# Outward shift of the neighbours and gap between filled and empty levels computed for a set of point defects in crystals that contain antimony

This table collects calculated outward shift of the neighbours and gap between filled and empty levels for 7 point defects in crystals that contain antimony, obtained with r2SCAN in the unnamed code.

```
crystal	crystal structure	defect	mean outward shift of neighbours (Å)	gap between filled and empty levels (eV)
In4SbAs2P	P3m1	As-on-Sb antisite, cell of 32 atoms	-0.120	0.00
NaCdSb	Pnma	Cd-on-Na antisite, cell of 24 atoms	-0.009	0.00
Ga3In3SbAs5	P3m1	Sb-on-Ga antisite (site 1 of 3), cell of 48 atoms	0.203	0.00
BaMn2Sb2	I4/mmm	Sb vacancy, cell of 24 atoms	-0.292	0.18
CoSbS	P2_13	Sb-on-Co antisite, cell of 24 atoms	0.285	0.23
Bi3SbTe5Se	–	Te vacancy (site 5 of 5), sheet, cell of 19 atoms	-0.097	0.59
PbSb2S3O3	Cm	O vacancy (site 1 of 2), cell of 26 atoms	0.090	1.15
```

Within this table, the outward shift of the neighbours cannot be read from the gap between filled and empty levels.